The table lists the density and volume per atom of 7 crystals of two elements, calculated with BLYP+D3(BJ) in the unnamed code.

```
crystal             density (g/cm³)  volume per atom (Å³)
Fe2Ge (P6_3/mmc)                8.5                 11.95
InAs (rock salt)                6.8                 23.20
HgS (zinc blende)               7.3                 26.38
PbSe (rock salt)                8.1                 29.17
HgTe (zinc blende)              7.7                 35.39
AuW (zinc blende)              13.1                 24.06
HgSe (zinc blende)              7.8                 29.81
```

- The values of volume per atom span from 35.39 Å³ for HgTe down to 11.95 Å³ for Fe2Ge.
- The table shows no clear relation between the volume per atom and the density.
- Density follows from two quantities, the mean atomic mass and the volume per atom. It is their ratio. For a mass in u and a volume in Å³, the factor 1.6605 converts this ratio to g/cm³.